# Table of work function and density of states near the Fermi level: films with (11-20) faces

We ran PBEsol calculations in VASP for 9 films with (11-20) faces, and the table shows the resulting work function and density of states near the Fermi level.

```json
[
  {"crystal": "Si2GeC(11-20)", "crystal structure": "R3m", "film": "8.5 Å", "work function (eV)": 4.55, "DOS within 0.2 eV of the Fermi level (states/eV per atom)": 0.20},
  {"crystal": "NiS(11-20)", "crystal structure": "R3m", "film": "14.1 Å", "work function (eV)": 5.26, "DOS within 0.2 eV of the Fermi level (states/eV per atom)": 0.43},
  {"crystal": "CrCuSe2(11-20)", "crystal structure": "R3m", "film": "5.5 Å", "work function (eV)": 4.96, "DOS within 0.2 eV of the Fermi level (states/eV per atom)": 0.45},
  {"crystal": "PdPtBiSb(11-20)", "crystal structure": "P3m1", "film": "6.3 Å", "work function (eV)": 4.58, "DOS within 0.2 eV of the Fermi level (states/eV per atom)": 0.49},
  {"crystal": "Nb3VN4(11-20)", "crystal structure": "P-6m2", "film": "7.3 Å", "work function (eV)": 3.99, "DOS within 0.2 eV of the Fermi level (states/eV per atom)": 0.58},
  {"crystal": "ZrNbN2(11-20)", "crystal structure": "P-6m2", "film": "7.6 Å", "work function (eV)": 3.86, "DOS within 0.2 eV of the Fermi level (states/eV per atom)": 0.66},
  {"crystal": "TiMoC(11-20)", "crystal structure": "P3m1", "film": "7.5 Å", "work function (eV)": 3.60, "DOS within 0.2 eV of the Fermi level (states/eV per atom)": 0.76},
  {"crystal": "Ta2C(11-20)", "crystal structure": "R-3m", "film": "7.7 Å", "work function (eV)": 3.96, "DOS within 0.2 eV of the Fermi level (states/eV per atom)": 0.83},
  {"crystal": "TiAl2Co(11-20)", "crystal structure": "R3m", "film": "4.3 Å", "work function (eV)": 3.95, "DOS within 0.2 eV of the Fermi level (states/eV per atom)": 0.94}
]
```

There is a general trend in the table for the density of states near the Fermi level to be lower where the work function is larger. The trend does not hold for CrCuSe2(11-20) and Si2GeC(11-20). CrCuSe2(11-20) has a larger work function than Si2GeC(11-20) (4.96 eV and 4.55 eV). Its density of states near the Fermi level of 0.45 states/eV per atom is still higher than the 0.20 states/eV per atom of Si2GeC(11-20). Nb3VN4(11-20) and TiAl2Co(11-20) have nearly the same work function (3.99 eV and 3.95 eV), but their densities of states near the Fermi level clearly differ: 0.58 states/eV per atom against 0.94 states/eV per atom.